## A table of point defects in crystals that contain nickel with their change in volume per atom and maximum atomic spin moment

This table holds calculated change in volume per atom and maximum atomic spin moment for 11 point defects in crystals that contain nickel. The method was PBEsol, run in VASP 6.6.1.

```
crystal      crystal structure                                                             defect  change in volume (%)  max. spin moment of an atom (μB)
MnFeCo3Ni3                P4mm                                                           8.33% Pd                  1.59                             2.694
K2NiO2                  I4/mmm  Ca-doped, −1% biaxial strain in the (001) plane, cell of 25 atoms                 −1.94                             1.134
Fe2Ni                   I4/mmm                                                             10% Co                 −0.17                             2.471
FeNi5Pt2                P4/mmm                                                              5% Pd                  1.20                             2.920
FeNi2                   I4/mmm                                                             20% Co                 −0.43                             2.578
MnNiO3                     R-3                                         Co-doped, cell of 40 atoms                  0.17                             2.463
Cd2Co3Ni3N2               Pmmm                                                              25% O                  1.08                             1.103
Ni2SiO4                 spinel                                         Al-doped, cell of 28 atoms                  0.52                             1.510
HfTi2NiSi4                  Pm                                                           12.5% Mn                 −0.99                             2.067
Sr2NiTeO6                 I4/m                                         Ca-doped, cell of 30 atoms                 −0.97                             1.538
FeNiPt                    P3m1                                                             25% Cu                 −3.14                             2.711
```

The largest change in volume per atom belongs to MnFeCo3Ni3 with 8.33% Pd, with 1.59 %. The smallest change in volume per atom belongs to FeNiPt with 25% Cu, with −3.14 %. These crystals show no clear relation between maximum atomic spin moment and change in volume per atom. A near match in maximum atomic spin moment (2.694 μB for MnFeCo3Ni3 with 8.33% Pd, 2.711 μB for FeNiPt with 25% Cu) does not mean a near match in change in volume per atom. Here it is 1.59 % against −3.14 %.